# Films with (100) faces: calculated net spin moment per atom and density of states near the Fermi level

This table lists 7 films with (100) faces together with their net spin moment per atom and density of states near the Fermi level, each computed with r2SCAN as implemented in the unnamed plane-wave code. Prior to these calculations, all structures were relaxed using PBEsol.

```
crystal         crystal structure    film  net moment per atom (μB)  DOS within 0.2 eV of the Fermi level (states/eV per atom)
FeNi(100)                    C2/m   8.1 Å                     1.773                                                        0.9
YMnAl(100)                 P4/nmm   6.3 Å                     0.885                                                        0.7
ThFe2Si2(100)              I4/mmm   6.0 Å                     0.727                                                        0.7
FeP(100)                     Pnma  10.2 Å                     0.641                                                        0.6
CaRuO3(100)                  Pnma  11.1 Å                     0.400                                                        0.2
CoRuSiGe(100)                P2_1   4.6 Å                     0.297                                                        0.7
CsCuBrCl2(100)               Cmcm  14.5 Å                     0.200                                                        0.4
```

On the whole, the data show a positive tendency, with a larger net spin moment per atom mostly found alongside a higher density of states near the Fermi level. One exception is CoRuSiGe(100) relative to FeP(100). The density of states near the Fermi level is 0.7 states/eV per atom for CoRuSiGe(100) and 0.6 states/eV per atom for FeP(100), but the net spin moment per atom of CoRuSiGe(100), 0.297 μB, is smaller than the 0.641 μB of FeP(100).